For 8 crystals of the CsCl type, the lattice parameter a and bulk modulus were calculated with PET-OMat-S in UPET. The results are given in the following table.

```
crystal  a (Å)  bulk modulus (GPa)
HfRu      3.24              194.76
LiMg      3.42               24.55
CuRu      2.95              209.96
WMo       3.17              272.54
YZn       3.58               55.16
MnMo      2.99              197.58
InNi      3.15              113.07
CeMg      3.83               28.28
```

As a rule, though not without exceptions, the crystals with the higher bulk modulus are those with the smaller lattice parameter a. This does not hold for WMo and MnMo. The bulk modulus is 272.54 GPa for WMo and 197.58 GPa for MnMo, whereas the lattice parameter a is 3.17 Å for WMo and 2.99 Å for MnMo, so that the lattice parameter a of WMo is larger. Of the crystals in the table, WMo has the highest bulk modulus, at 272.54 GPa, and LiMg has the lowest, at 24.55 GPa.